# Crystals of two elements: volume per atom and density

The table lists the volume per atom and density of 7 crystals of two elements, all calculated with PBE in the unnamed code.

```json
[
  {"crystal": "Be7S", "structure": "P4/mmm", "volume per atom (Å³)": 10.5, "density (g/cm³)": 1.881},
  {"crystal": "Ca3As", "structure": "Cu3Au type", "volume per atom (Å³)": 28.6, "density (g/cm³)": 2.834},
  {"crystal": "Si5As3", "structure": "P-3m1", "volume per atom (Å³)": 24.5, "density (g/cm³)": 3.096},
  {"crystal": "GaS2", "structure": "P6/mmm", "volume per atom (Å³)": 19.5, "density (g/cm³)": 3.801},
  {"crystal": "CuO", "structure": "I4_132", "volume per atom (Å³)": 13.6, "density (g/cm³)": 4.849},
  {"crystal": "WSi2", "structure": "Pnnm", "volume per atom (Å³)": 19.5, "density (g/cm³)": 6.817},
  {"crystal": "W3Te", "structure": "P6_3/mmc", "volume per atom (Å³)": 18.7, "density (g/cm³)": 15.115}
]
```

No crystal in the table exceeds W3Te in density (15.115 g/cm³), and none falls below Be7S (1.881 g/cm³). The volume per atom and the density show no evident connection here. Density is obtained as the mean atomic mass over the volume per atom. Taking the mass in u and the volume in Å³, multiplication by 1.6605 converts the result to g/cm³. It is usual for PBE to give slightly larger volumes than measurement, and correspondingly slightly lower densities.